In this section we compare 12 crystals of three elements. With MACE-MPA-0 in MACE 0.3.16, we calculate their volume per atom and formation energy, which the table lists.

```
crystal,volume per atom (Å³),formation energy (eV/atom)
VReB4 (P-6m2),8.87,-0.379
Co2NiB (Pnma),9.39,-0.192
WMo7N8 (P-6m2),9.94,-0.386
NbCo4Mo (C2/m),12.76,0.048
NbCrSi (P-62m),14.05,-0.515
Cr2Pd3Pt3 (Fmmm),15.08,-0.193
VMoAs2 (P-6m2),15.92,-0.155
TiTeO (P3m1),19.67,-1.773
SnPb3O4 (I4mm),22.04,-1.311
LaGaGe (I-4m2),23.56,-0.756
YInS2 (R3m),26.25,-1.400
Rb2PtCl6 (Fm-3m),30.92,-1.363
```

The volume per atom and the formation energy mostly move in opposite directions: a larger volume per atom usually comes with a lower formation energy. VMoAs2 does not follow this trend. Its volume per atom is larger than that of WMo7N8 (15.92 Å³ against 9.94 Å³), but its formation energy is higher (-0.155 eV/atom against -0.386 eV/atom). Rb2PtCl6 has the largest volume per atom in the table (30.92 Å³), and VReB4 has the smallest volume per atom (8.87 Å³).